A table of films that contain ruthenium and their work function and density of states near the Fermi level

The table below lists the work function and density of states near the Fermi level of 10 films that contain ruthenium. All values were calculated with PBEsol in VASP 6.6.1.

| crystal | crystal structure | film | work function (eV) | DOS within 0.2 eV of the Fermi level (states/eV per atom) |
|---|---|---|---|---|
| RuO2(100) | P4_2/mnm | 8.9 Å | 5.66 | 0.548 |
| IrRu(0001) | P-3m1 | 8.6 Å | 5.54 | 0.915 |
| Ir2Ru5B14(100) | – | 10 Å, Ir at the surface | 5.29 | 0.266 |
| Ru2AsP(010) | Pmn2_1 | 16.9 Å | 4.67 | 0.745 |
| CoRu(11-20) | R-3m | 6.5 Å | 4.62 | 1.438 |
| HfRu(110) | CsCl type | 6.8 Å | 4.50 | 0.641 |
| ScRu(110) | CsCl type | 13.4 Å | 4.22 | 0.841 |
| Al3NiRu(100) | I4mm | 10.7 Å | 4.16 | 0.467 |
| Zr3Ru2WSi3(010) | Amm2 | 11.8 Å | 4.02 | 0.629 |
| TiTaNb2Ru4(010) | – | 12 Å, Ti at the surface | 3.73 | 1.123 |

In this table, the density of states near the Fermi level and the work function are not related in any clear way. Of all the crystals in the table, CoRu(11-20) has the highest density of states near the Fermi level, 1.438 states/eV per atom, and Ir2Ru5B14(100) has the lowest, 0.266 states/eV per atom.